### Crystals of space group Cccm: calculated lattice parameter b, lattice parameter c and volume per atom

The following table summarises lattice parameter b, lattice parameter c and volume per atom for 6 crystals of space group Cccm. The values were computed in GPAW at the PBE level.

```
crystal,b (Å),c (Å),volume per atom (Å³)
Al4CuAu,8.83,8.68,16.42
ZrHfTi2N4,8.83,6.26,10.83
SrAl3Ga,11.11,6.37,22.46
Sc2GeTe4,11.73,8.32,29.31
ScGeSbTe4,11.91,8.48,30.90
ScInGeTe4,12.08,8.47,30.44
```

At the ends of the range of the volume per atom stand ScGeSbTe4 (30.90 Å³) and ZrHfTi2N4 (10.83 Å³). A larger lattice parameter b mostly goes with a larger volume per atom. One departure from this is found for ScInGeTe4 compared with ScGeSbTe4. The lattice parameter b is larger for ScInGeTe4 (12.08 Å against 11.91 Å), but the volume per atom is smaller (30.44 Å³ against 30.90 Å³). Among the 3 crystals that contain germanium, the volume per atom averages 30.22 Å³, against 16.57 Å³ among the others.